Calculated maximum atomic spin moment and maximum gap near the Fermi level of point defects in crystals that contain silicon

The table below gives the maximum atomic spin moment and maximum gap near the Fermi level of 11 point defects in crystals that contain silicon, all calculated with PBEsol in the unnamed code.

```
crystal    crystal structure                        defect  max. spin moment of an atom (μB)  max. gap near the Fermi level (eV)
ZnCu2SiS4             Pmn2_1    In-doped, cell of 32 atoms                               0.2                               0.548
Ti2SiGeO8               Immm    Er-doped, cell of 36 atoms                               3.1                               0.896
Si5GeN8                  I-4    Bi-doped, cell of 56 atoms                               0.1                               1.905
In2Si2O7                C2/m    Pb-doped, cell of 33 atoms                               0.2                               1.951
SrSiO3                  C2/c    Sb-doped, cell of 30 atoms                               0.3                               1.957
YScSi2O7                  C2    Sb-doped, cell of 33 atoms                               0.2                               2.185
ZnSiO3                   R-3    In-doped, cell of 40 atoms                               0.1                               3.194
LuScSi2O7                 C2     N-doped, cell of 33 atoms                               0.5                               3.425
Si3N4                 P6_3/m    Ag-doped, cell of 42 atoms                               0.6                               3.455
Ba3SiO5               I4/mcm     B-doped, cell of 72 atoms                               0.1                               3.597
SiO2                    Ima2  Si vacancy, cell of 47 atoms                               0.7                               4.063
```

The maximum atomic spin moment and the maximum gap near the Fermi level show no clear relation in this table.